For 9 crystals of space group P4/mmm that contain nickel, density of states near the Fermi level, net spin moment per atom, Fermi velocity and degree of spin polarisation near the Fermi level were calculated with PBE, using FLEUR MaX-R8.1. The table gives the results. Structures come from an earlier relaxation with PBEsol.

```
crystal  DOS within 0.2 eV of the Fermi level (states/eV per atom)  net moment per atom (μB)  mean Fermi velocity (×10⁵ m/s)  degree of spin polarisation (%)
NiPd                                                          1.58                      0.53                             2.9                             73.7
Co2NiPt                                                       0.99                      1.17                             3.5                             63.7
Mn2FeNi                                                       0.95                      1.84                             2.4                             26.3
Fe2NiRu                                                       1.20                      1.29                             2.3                             11.2
Mn2ZnNi                                                       0.58                      1.79                             3.0                             42.2
Fe2NiPt                                                       0.65                      1.61                             4.2                             27.4
FeNiPt2                                                       0.84                      1.18                             3.3                             51.9
FeNi3                                                         1.19                      1.08                             2.7                             66.5
Mn2NiPt                                                       0.70                      2.03                             4.1                             13.2
```

Of all entries, Mn2NiPt shows the largest net spin moment per atom (2.03 μB) and NiPd the smallest (0.53 μB). The table shows a tendency: a larger net spin moment per atom goes mostly with a lower degree of spin polarisation near the Fermi level. Mn2FeNi and Fe2NiRu go against this. Mn2FeNi has the larger net spin moment per atom (1.84 μB against 1.29 μB), yet its degree of spin polarisation near the Fermi level is higher: 26.3 % against 11.2 %. Of the crystals listed, 3 contain manganese. For them the net spin moment per atom averages 1.89 μB. The remaining crystals average 1.14 μB.